The table below lists the Young's modulus, mean nearest-neighbour distance and bulk modulus of 9 crystals that contain carbon, all calculated with PET-OMat-S in UPET.

| crystal | structure | Young's modulus (GPa) | mean nearest-neighbour distance (Å) | bulk modulus (GPa) |
|---|---|---|---|---|
| NbCr4MoC6 | P-6m2 | 562.0 | 2.0788 | 332.6 |
| Ta3NbC4 | Cmmm | 442.7 | 2.2330 | 309.4 |
| TaNb3C4 | Cmmm | 408.3 | 2.2399 | 292.7 |
| Ti5MoC6 | C2/m | 438.6 | 2.1619 | 265.3 |
| Zr2Hf2Nb2C3N3 | Pm | 373.8 | 2.2469 | 247.6 |
| Ta3Al2W3C4 | P-3m1 | 304.8 | 2.2686 | 223.1 |
| NbAlWC | P-3m1 | 256.1 | 2.3180 | 181.5 |
| Ti3NbC4 | P-43m | 139.9 | 2.0637 | 163.4 |
| Si6GeSn2C3 | P1 | 112.4 | 1.9496 | 78.5 |

Crystals with a higher Young's modulus tend to have a higher bulk modulus as well, though not necessarily without exceptions. One departure concerns Ti5MoC6 and TaNb3C4. With 438.6 GPa, Ti5MoC6 has a higher Young's modulus than TaNb3C4 with 408.3 GPa, but its bulk modulus is lower: 265.3 GPa compared with 292.7 GPa.